For 11 point defects in crystals that contain molybdenum, the table gives the change in volume per atom and distance to the site's neighbours as calculated with PBE+D3(BJ) using VASP 6.6.1.

```
crystal     crystal structure                                         defect  change in volume (%)  mean distance to neighbours (Å)
MoS2                 P6_3/mmc                                          25% I                10.358                            2.831
WMoO4                   P-6m2  25% F, −1% biaxial strain in the (0001) plane                 2.874                            2.224
ZrMoS4                  P-6m2                                         25% Nb                 0.906                            2.482
Mo4Se3S5                 P3m1                      W-doped, cell of 36 atoms                 0.073                            2.463
Mo4SeS7                    Pm                                       7.14% As                -0.336                            2.518
WMoSe2S2                 P3m1                     Fe-doped, cell of 24 atoms                -0.469                            2.388
WMo3TeS7                 P3m1                      V-doped, cell of 36 atoms                -0.555                            2.495
MoTeS                   P-3m1                     Sb-doped, cell of 24 atoms                -0.667                            2.771
WMo3Te2Se6               P3m1                     Br-doped, cell of 36 atoms                -0.716                            2.612
VMoS4                   P-6m2                     Cr-doped, cell of 24 atoms                -1.080                            2.309
WMo2Se3S3                  Cm                                        16.7% P                -1.862                            2.428
```

Of the crystals listed, MoS2 with 25% I has the largest change in volume per atom, at 10.358 %, and WMo2Se3S3 with 16.7% P the smallest, at -1.862 %. In this table, the distance to the site's neighbours and the change in volume per atom show no clear relation.